The table below lists the calculated effective hole mass and band gap of 15 crystals of three elements, obtained with LDA in FLEUR. All calculations start from structures that had already been relaxed with r2SCAN. One should expect the band gaps from LDA to fall below measured ones in most cases.

<table>
<tr><th>crystal</th><th>structure</th><th>hole mass (mₑ)</th><th>band gap (eV)</th></tr>
<tr><td>GaAlSb2</td><td>P-4m2</td><td>0.068</td><td>0.323</td></tr>
<tr><td>Sc2AlN3</td><td>C2/m</td><td>0.306</td><td>0.359</td></tr>
<tr><td>GaTlS2</td><td>I4/mcm</td><td>0.738</td><td>0.552</td></tr>
<tr><td>Sc2TeS2</td><td>Immm</td><td>0.261</td><td>0.711</td></tr>
<tr><td>Li6SbAs</td><td>P4/mmm</td><td>0.304</td><td>0.814</td></tr>
<tr><td>InBN2</td><td>P-4m2</td><td>0.311</td><td>0.822</td></tr>
<tr><td>MgWN2</td><td>P6_3/mmc</td><td>0.368</td><td>1.029</td></tr>
<tr><td>Ba3GeSe4</td><td>P4/mmm</td><td>0.557</td><td>1.131</td></tr>
<tr><td>ZrSnO3</td><td>P4mm</td><td>0.529</td><td>1.305</td></tr>
<tr><td>CsPbI3</td><td>cubic perovskite</td><td>0.134</td><td>1.310</td></tr>
<tr><td>ScAlO3</td><td>cubic perovskite</td><td>0.632</td><td>1.416</td></tr>
<tr><td>CaLiBr3</td><td>cubic perovskite</td><td>1.386</td><td>2.834</td></tr>
<tr><td>NaCaBr3</td><td>cubic perovskite</td><td>1.383</td><td>2.836</td></tr>
<tr><td>LaAlO3</td><td>R-3c</td><td>1.610</td><td>3.782</td></tr>
<tr><td>CsCaBr3</td><td>cubic perovskite</td><td>1.316</td><td>4.068</td></tr>
</table>

Looking down the table, the crystals with a larger effective hole mass mostly show a larger band gap as well. GaTlS2 does not fit this tendency: its effective hole mass is larger than that of CsPbI3 (0.738 mₑ against 0.134 mₑ), yet its band gap is smaller (0.552 eV against 1.310 eV).

Of the crystals in the table, 3 contain calcium. Their mean effective hole mass is 1.362 mₑ, against 0.485 mₑ for the others. The largest effective hole mass in the table belongs to LaAlO3 (1.610 mₑ), and the smallest to GaAlSb2 (0.068 mₑ).